### Table of minimum direct gaps for crystals of space group R3c

The table below contains 10 crystals of space group R3c, together with their minimum direct gaps as calculated in VASP with G0W0@PBE. The geometries used here come from a relaxation carried out beforehand with PBE. The mean atomic mass follows from the chemical formula alone and is not a result of the calculations.

| crystal | minimum direct gap (eV) | mean atomic mass (u) |
|---|---|---|
| LiNbO3 | 5.075 | 29.57 |
| ScBiO3 | 4.150 | 60.39 |
| AlInO3 | 3.828 | 37.96 |
| MgPbO3 | 1.600 | 55.90 |
| LiTaO3 | 5.221 | 47.18 |
| ScAlO3 | 7.366 | 23.99 |
| MgSiO3 | 7.802 | 20.08 |
| ScGaO3 | 5.233 | 32.54 |
| ZnGeO3 | 2.988 | 37.20 |
| AlGaO3 | 5.816 | 28.94 |

- The mean atomic mass broadly runs against the minimum direct gap: where the minimum direct gap is larger, the mean atomic mass is mostly lower.
- An exception is found in ScBiO3 and ZnGeO3: although the minimum direct gap of ScBiO3 is larger (4.150 eV against 2.988 eV), its mean atomic mass is higher than that of ZnGeO3 (60.39 u against 37.20 u).
- The minimum direct gap ranges from 1.600 eV for MgPbO3 to 7.802 eV for MgSiO3.